### Numerical experiment: outward shift of the neighbours, maximum shift of a host atom and defect formation energy of point defects in crystals that contain chromium

The table lists the outward shift of the neighbours, maximum shift of a host atom and defect formation energy of 6 point defects in crystals that contain chromium, all calculated with r2SCAN+rVV10 in the unnamed plane-wave code.

```json
[
  {"crystal": "CrFeO3", "crystal structure": "R-3", "defect": "Cr vacancy, cell of 39 atoms", "mean outward shift of neighbours (Å)": 0.2, "max. shift of a host atom (Å)": 0.21, "defect formation energy (eV)": 6.89},
  {"crystal": "CrSBr", "crystal structure": "Pmmn", "defect": "Cr vacancy, cell of 35 atoms", "mean outward shift of neighbours (Å)": 0.1, "max. shift of a host atom (Å)": 0.23, "defect formation energy (eV)": 5.03},
  {"crystal": "CrPS4", "crystal structure": "C2/m", "defect": "P-on-Cr antisite, cell of 36 atoms", "mean outward shift of neighbours (Å)": 0.1, "max. shift of a host atom (Å)": 0.12, "defect formation energy (eV)": 3.18},
  {"crystal": "CrO3", "crystal structure": "Ama2", "defect": "Cr vacancy, cell of 31 atoms", "mean outward shift of neighbours (Å)": -0.3, "max. shift of a host atom (Å)": 1.02, "defect formation energy (eV)": 2.55},
  {"crystal": "VCrP2Se8", "crystal structure": "C2", "defect": "Se vacancy (site 2 of 4), cell of 35 atoms", "mean outward shift of neighbours (Å)": 0.0, "max. shift of a host atom (Å)": 0.32, "defect formation energy (eV)": 1.82},
  {"crystal": "TiCrC2", "crystal structure": "R-3m", "defect": "Ti-on-Cr antisite, cell of 28 atoms", "mean outward shift of neighbours (Å)": 0.0, "max. shift of a host atom (Å)": 0.04, "defect formation energy (eV)": -2.19}
]
```

Sorting the table by defect formation energy shows the outward shift of the neighbours increasing for the most part. An exception is the Cr vacancy in CrO3: its defect formation energy is higher than that of the Ti-on-Cr antisite in TiCrC2 (2.55 eV against -2.19 eV), yet its outward shift of the neighbours is smaller (-0.3 Å against 0.0 Å). Of the crystals in the table, the Cr vacancy in CrFeO3 has the largest outward shift of the neighbours, at 0.2 Å, and the Cr vacancy in CrO3 the smallest, at -0.3 Å.